Outward shift of the neighbours, defect formation energy and maximum shift of a host atom for nitrogen vacancies in crystals that contain nitrogen

The data set covers 10 nitrogen vacancies in crystals that contain nitrogen. Their outward shift of the neighbours, defect formation energy and maximum shift of a host atom are computed values, from PET-OMat-S calculations run in UPET 0.3.1.

| crystal | crystal structure | defect | mean outward shift of neighbours (Å) | defect formation energy (eV) | max. shift of a host atom (Å) |
|---|---|---|---|---|---|
| ZnSnN2 | R3m | N vacancy (next to 1 Sn and 3 Zn), cell of 27 atoms | 0.2 | -0.30 | 0.4 |
| ZrHf5TiN7 | R3m | N vacancy (site 7 of 7), cell of 41 atoms | 0.1 | 2.98 | 0.1 |
| Hf2Ti5N7 | C2/m | N vacancy (site 4 of 4), cell of 27 atoms | 0.1 | 3.08 | 0.1 |
| Zr3CN2 | P-3m1 | N vacancy, cell of 23 atoms | 0.1 | 3.35 | 0.1 |
| Sc2AlN3 | P-3m1 | N vacancy (next to 6 Sc), cell of 23 atoms | 0.0 | 4.09 | 0.0 |
| HfTiN2 | P-6m2 | N vacancy, cell of 35 atoms | 0.0 | 3.22 | 0.1 |
| Sc3InN4 | Fmmm | N vacancy (site 1 of 3), cell of 31 atoms | 0.0 | 2.16 | 0.2 |
| YSc6InN8 | Cmmm | N vacancy (next to 2 In and 4 Sc), cell of 31 atoms | 0.0 | 2.36 | 0.2 |
| Sc2AlGaN4 | P4/mmm | N vacancy (next to 1 Al, 1 Ga and 4 Sc), cell of 31 atoms | 0.0 | 2.66 | 0.4 |
| InAlN2 | P3m1 | N vacancy (site 4 of 6), cell of 35 atoms | -0.1 | 0.53 | 0.1 |

As a rule, though not without exception, a higher defect formation energy is accompanied by a smaller maximum shift of a host atom in this set. One counter-example is the N vacancy in Sc2AlGaN4, whose defect formation energy of 2.66 eV is higher than the 0.53 eV of the N vacancy in InAlN2. Even so, its maximum shift of a host atom is larger, at 0.4 Å compared with 0.1 Å. The highest defect formation energy in the table belongs to the N vacancy in Sc2AlN3 (4.09 eV), and the lowest to the N vacancy in ZnSnN2 (-0.30 eV).